### Computed density, mean nearest-neighbour distance, density of states near the Fermi level and Fermi velocity in crystals that contain titanium

This table holds 9 crystals that contain titanium. The density, mean nearest-neighbour distance, density of states near the Fermi level and Fermi velocity shown for each were calculated with MS-B86bl in VASP 6.6.1.

```
crystal     structure  density (g/cm³)  mean nearest-neighbour distance (Å)  DOS within 0.2 eV of the Fermi level (states/eV per atom)  mean Fermi velocity (×10⁵ m/s)
TiIr3      Cu3Au type           18.369                               2.7126                                                      0.661                           4.836
TiAlCuIr        F-43m            9.832                               2.6273                                                      0.758                           3.076
TiAlCuRh        F-43m            7.197                               2.6246                                                      0.736                           3.169
TiAlNiCu        F-43m            6.287                               2.5665                                                      0.505                           3.380
Ti2AlN           R-3m            4.243                               2.2806                                                      0.443                           3.512
TiN           WC type            5.176                               2.1584                                                      0.466                           2.921
TiN         rock salt            5.354                               2.1250                                                      0.405                           7.371
TiB              Cmcm            4.564                               2.0923                                                      0.487                           4.065
TiN       zinc blende            4.214                               1.9932                                                      0.384                           5.561
```

No crystal in the table has a density of states near the Fermi level above that of TiAlCuIr (0.758 states/eV per atom) or below that of TiN (zinc blende) (0.384 states/eV per atom). A higher density tends to come with a higher density of states near the Fermi level here, although the pattern is not strict. Compare TiN (rock salt) with TiB: with density values of 5.354 g/cm³ and 4.564 g/cm³, the density of TiN (rock salt) is higher. Its density of states near the Fermi level, however, is lower, at 0.405 states/eV per atom against 0.487 states/eV per atom. Among the 4 crystals that contain nitrogen, the density of states near the Fermi level averages 0.424 states/eV per atom. The remaining crystals average 0.629 states/eV per atom.